**Computed maximum atomic spin moments: crystals that contain molybdenum**

Using VASP with HSE06, we computed maximum atomic spin moments for 9 crystals that contain molybdenum. The values follow. The geometries come from an earlier PBEsol relaxation. The column of mean atomic mass needs no calculation, since the formula fixes it.

| crystal | max. spin moment of an atom (μB) | mean atomic mass (u) |
|---|---|---|
| Ba2NiMoO6 (Fm-3m) | 1.7 | 52.53 |
| Ba2MnMoO6 (Fm-3m) | 4.4 | 52.15 |
| V2MoO6 (P4_2/mnm) | 1.1 | 32.65 |
| AlMo4S8 (F-43m) | 0.2 | 51.33 |
| MoSe2 (Pa-3) | 2.2 | 84.63 |
| AlWMo3S8 (R3m) | 0.3 | 58.09 |
| MoSnO4 (I4_1md) | 1.8 | 46.44 |
| Ba2CuMoSe6 (I4/m) | 1.5 | 90.80 |
| NbVWMoO10 (Pmm2) | 0.9 | 41.69 |

The maximum atomic spin moment and the mean atomic mass show no clear relation in this table. Mean maximum atomic spin moment: 2.5 μB for the 3 crystals that contain barium, 1.1 μB for the others. The maximum atomic spin moment spans from 0.2 μB for AlMo4S8 to 4.4 μB for Ba2MnMoO6.